**Ionisation energy, electron affinity and band gap of films that contain indium**

This table holds ionisation energy, electron affinity and band gap for 9 films that contain indium, all calculated in VASP 6.6.1 at the HSEsol level. Before this step, each structure was relaxed with r2SCAN.

```
crystal,crystal structure,film,ionisation energy (eV),electron affinity (eV),band gap (eV)
Hf2InPt2Sb(110),I-42d,4.5 Å,4.21,3.93,0.29
InN(10-10),wurtzite,12.2 Å,5.79,4.94,0.84
In3SbAsP(100),Imm2,8.9 Å,5.15,3.90,1.25
Al3In2P5(11-20),R3m,6.0 Å,5.99,4.75,1.25
GaIn4As5(100),I-4,9.5 Å,4.97,3.71,1.25
Ga2In2SbAs3(010),Cm,8.4 Å,5.30,3.79,1.51
InAgSe2(110),I-42d,8.6 Å,6.34,4.41,1.93
InCuSe2(110),I-42d,4.1 Å,6.02,3.79,2.23
ScInO3(0001),R-3,9.6 Å,7.39,2.97,4.42
```

Band gap is largest for ScInO3(0001), at 4.42 eV, and smallest for Hf2InPt2Sb(110), at 0.29 eV. A larger band gap generally goes with a higher ionisation energy, though not in every case. The tendency does not hold for In3SbAsP(100) and InN(10-10). Despite a larger band gap (1.25 eV against 0.84 eV), In3SbAsP(100) has a lower ionisation energy, 5.15 eV against 5.79 eV.